# Results for crystals that contain magnesium: shear modulus and bulk modulus

This page collects calculated shear modulus and bulk modulus for 14 crystals that contain magnesium. The calculations used PBEsol+D3 as implemented in SIESTA.

```
crystal             shear modulus (GPa)  bulk modulus (GPa)
Mg4SeO3 (Pm-3m)                    82.9               108.8
MgGa2GeN4 (Pmm2)                   82.2               159.9
MgBe2P2 (P-3m1)                    63.1               102.4
MgCdGe2P4 (I-4)                    32.8                74.8
MgTe (NiAs type)                   24.5                49.7
MgBr2 (CdI2 type)                  15.5                26.2
MgCl2 (CdI2 type)                  15.3                26.2
MgZnSe2 (P3m1)                     14.9                63.2
MgCdSe2 (R3m)                      13.6                53.3
MgI2 (CdI2 type)                   12.9                21.6
Mg3Te2S (I-4m2)                    12.6                47.6
MgHgTeSe (Pmm2)                    11.2                47.2
Mg2HgTe2Se (I-4m2)                 10.5                42.9
MgTe (wurtzite)                    10.3                38.9
```

The bulk modulus and the shear modulus tend to rise together: where the bulk modulus is higher, the shear modulus is usually higher. Compare Mg3Te2S and MgBr2: the bulk modulus of Mg3Te2S is higher (47.6 GPa against 26.2 GPa), while its shear modulus of 12.6 GPa is lower than the 15.5 GPa of MgBr2. The mean shear modulus is 13.8 GPa for the 5 crystals that contain tellurium and 37.0 GPa for all others.